The table covers 20 crystals of space group R3m. Each row gives mean nearest-neighbour distance and band gap as calculated with r2SCAN, using VASP 6.6.1.

```
crystal	mean nearest-neighbour distance (Å)	band gap (eV)
NaYBr2Cl2	2.84	4.328
MgGaInO4	1.99	2.726
Cs2SnBr3Cl3	2.81	2.323
WSiSn2O8	1.76	2.277
LuGaO3	2.08	1.831
AlInCdO4	2.00	1.511
NaAsNCl	2.36	1.345
Bi3AsSe3	2.51	1.192
Ba2AuN	2.93	1.032
In4CdP4Se	2.55	0.871
CaZnIN	2.51	0.680
Al4Sb3P	2.56	0.665
AlGa4Sb5	2.66	0.509
Ti3V2C2N3	2.09	0.000
AlGa6P4N3	2.10	0.000
V6BiSb3	2.67	0.000
HgRuP2	2.29	0.000
GaInSb2	2.71	0.000
SiSnC2	1.83	0.000
Ga2In2As3N	2.36	0.000
```

Ba2AuN has the largest mean nearest-neighbour distance in the table, 2.93 Å, and WSiSn2O8 the smallest, 1.76 Å. I see no clear relation between the mean nearest-neighbour distance and the band gap in this table. Nearly the same mean nearest-neighbour distance, 2.84 Å for NaYBr2Cl2 and 2.81 Å for Cs2SnBr3Cl3, comes here with clearly different values of band gap: 4.328 eV and 2.323 eV.